For 8 crystals of three elements, the table gives the shear modulus, mean nearest-neighbour distance and band gap as calculated with r2SCAN+D4. The calculations were run in the unnamed plane-wave code. The mean atomic mass is taken from the formula of each crystal and does not come from the calculations.

| crystal | structure | shear modulus (GPa) | mean atomic mass (u) | mean nearest-neighbour distance (Å) | band gap (eV) |
|---|---|---|---|---|---|
| Cu3AgBr4 | P-43m | 5.03 | 77.27 | 2.4762 | 0.845 |
| Ag3SI | R3 | 11.88 | 96.51 | 2.6252 | 0.985 |
| CuInS2 | P6_3/mmc | 13.82 | 60.62 | 2.2401 | 1.277 |
| Al2SeS | P-6m2 | 18.84 | 41.25 | 2.3768 | 1.606 |
| BiSbSe3 | R3m | 20.07 | 113.53 | 2.8599 | 0.437 |
| Ga2SeS | P-6m2 | 20.51 | 62.62 | 2.3915 | 1.680 |
| NaLiH2 | P4/mmm | 28.71 | 7.99 | 2.2264 | 4.325 |
| GaAlSb2 | R3m | 33.79 | 85.06 | 2.6514 | 0.717 |

The two ends of the mean nearest-neighbour distance column are BiSbSe3, whose value of 2.8599 Å is the largest, and NaLiH2, whose value of 2.2264 Å is the smallest. As a general tendency, the mean nearest-neighbour distance and the mean atomic mass rise together: crystals whose mean nearest-neighbour distance is larger usually have a higher mean atomic mass. CuInS2 and Al2SeS are one counterexample. The mean nearest-neighbour distance of Al2SeS (2.3768 Å) is larger than that of CuInS2 (2.2401 Å), but the mean atomic mass of Al2SeS (41.25 u) is lower than that of CuInS2 (60.62 u). A similar mean nearest-neighbour distance does not mean a similar mean atomic mass here. The mean nearest-neighbour distance is 2.2401 Å for CuInS2 and 2.2264 Å for NaLiH2, while the mean atomic mass is 60.62 u and 7.99 u.